# Calculated band gaps for crystals of space group I2_12_12_1

The values in the table were obtained from HSE06 calculations in VASP 6.6.1 and cover the band gaps of 7 crystals of space group I2_12_12_1. Before these calculations, the structures were relaxed with PBE. The mean atomic mass was derived from the formula of each crystal rather than calculated.

```
crystal,mean atomic mass (u),band gap (eV)
SiSeS,46.4,3.5
LiGaSeS,46.9,3.4
ZrSeS,67.4,2.6
MgGeAsP,50.7,1.8
GaAgSeS,72.2,1.6
InAuIN,113.2,0.9
InAgIN,90.9,0.4
```

The largest band gap in the table was found for SiSeS (3.5 eV), the smallest band gap for InAgIN (0.4 eV). Across the table, the band gap was generally smaller for crystals whose mean atomic mass was higher. Against this tendency, ZrSeS had a higher mean atomic mass than MgGeAsP (67.4 u against 50.7 u) but a band gap that was larger (2.6 eV against 1.8 eV). Splitting the table gave a mean band gap of 2.8 eV for the 4 crystals that contain sulfur and of 1.0 eV for the rest.